### Computed maximum shift of a host atom, defect formation energy and outward shift of the neighbours across point defects in crystals that contain zirconium

For this exercise we computed the maximum shift of a host atom, defect formation energy and outward shift of the neighbours of 8 point defects in crystals that contain zirconium with SevenNet-l3i5, using SevenNet 0.13.0, and collected the results in the following table.

```json
[
  {"crystal": "Zr2Hf2C3N", "crystal structure": "R-3m", "defect": "N vacancy, cell of 31 atoms", "max. shift of a host atom (Å)": 0.0, "defect formation energy (eV)": 3.2, "mean outward shift of neighbours (Å)": 0.04},
  {"crystal": "ZrHf3N4", "crystal structure": "I4/mmm", "defect": "N vacancy (next to 4 Hf and 2 Zr), cell of 31 atoms", "max. shift of a host atom (Å)": 0.0, "defect formation energy (eV)": 3.1, "mean outward shift of neighbours (Å)": -0.01},
  {"crystal": "ZrTiN2", "crystal structure": "Pmmn", "defect": "N vacancy (next to 4 Ti and 2 Zr), cell of 31 atoms", "max. shift of a host atom (Å)": 0.0, "defect formation energy (eV)": 2.8, "mean outward shift of neighbours (Å)": 0.01},
  {"crystal": "ZrCuSi2", "crystal structure": "P4/nmm", "defect": "Si-on-Cu antisite, cell of 32 atoms", "max. shift of a host atom (Å)": 0.1, "defect formation energy (eV)": 0.1, "mean outward shift of neighbours (Å)": 0.01},
  {"crystal": "Zr2W2C3", "crystal structure": "R3m", "defect": "W vacancy (site 1 of 2), cell of 27 atoms", "max. shift of a host atom (Å)": 0.1, "defect formation energy (eV)": 3.8, "mean outward shift of neighbours (Å)": 0.13},
  {"crystal": "ZrO2", "crystal structure": "Ccce", "defect": "Zr vacancy, +2% biaxial strain in the (110) plane, cell of 23 atoms", "max. shift of a host atom (Å)": 0.2, "defect formation energy (eV)": 15.7, "mean outward shift of neighbours (Å)": 0.17},
  {"crystal": "ZrHfCd2O6", "crystal structure": "R3", "defect": "Cd vacancy (site 1 of 2), cell of 29 atoms", "max. shift of a host atom (Å)": 0.3, "defect formation energy (eV)": 4.2, "mean outward shift of neighbours (Å)": 0.19},
  {"crystal": "Na3ZrF8", "crystal structure": "Cmcm", "defect": "Zr-on-Na antisite (site 2 of 2), cell of 24 atoms", "max. shift of a host atom (Å)": 0.9, "defect formation energy (eV)": -7.2, "mean outward shift of neighbours (Å)": -0.28}
]
```

Crystals with a higher defect formation energy tend to have a larger outward shift of the neighbours as well. You can see an exception in the N vacancy in ZrHf3N4 and the Si-on-Cu antisite in ZrCuSi2: the N vacancy in ZrHf3N4 has the higher defect formation energy of the two, 3.1 eV compared with 0.1 eV, and still its outward shift of the neighbours (-0.01 Å) is smaller than that of the Si-on-Cu antisite in ZrCuSi2 (0.01 Å). As for the defect formation energy, the two ends of the range are marked by the Zr vacancy in ZrO2 with 15.7 eV and by the Zr-on-Na antisite in Na3ZrF8 with -7.2 eV.